We calculate the distance to the site's neighbours and change in volume per atom of 9 point defects in crystals that contain sulfur with CHGNet 0.3.0, using the chgnet package, and collect the results in the table below.

| crystal | crystal structure | defect | mean distance to neighbours (Å) | change in volume (%) |
|---|---|---|---|---|
| KBiS2 | R-3m | Sb-doped, cell of 28 atoms | 3.36 | 3.72 |
| ZnHgSeS | Pmm2 | 25% Cl, +3% biaxial strain in the (001) plane | 2.82 | 1.86 |
| FePS | P2_1/c | 12.5% Si | 2.32 | 1.23 |
| LuS | rock salt | Y-doped, cell of 32 atoms | 2.74 | 0.83 |
| RuS2 | Pnnm | Co-doped, cell of 24 atoms | 2.29 | −1.17 |
| MgCdTeS | P3m1 | Cu-doped, +1% biaxial strain in the (0001) plane, cell of 36 atoms | 2.56 | −1.21 |
| MnCd3S4 | I-42m | Ga-doped, cell of 32 atoms | 2.35 | −1.32 |
| In2S3 | R-3c | Al-doped, cell of 30 atoms | 2.45 | −2.19 |
| ZnS | P6_3mc | 12.5% F | 2.26 | −2.39 |

Sorting by change in volume per atom, we find that the distance to the site's neighbours mostly rises along with it. A case that does not fit is the comparison of FePS with 12.5% Si (change in volume per atom 1.23 %, distance to the site's neighbours 2.32 Å) with Cu-doped MgCdTeS (change in volume per atom −1.21 %, distance to the site's neighbours 2.56 Å), where the larger change in volume per atom is accompanied by a smaller distance to the site's neighbours. The change in volume per atom is largest for Sb-doped KBiS2, at 3.72 %, and smallest for ZnS with 12.5% F, at −2.39 %.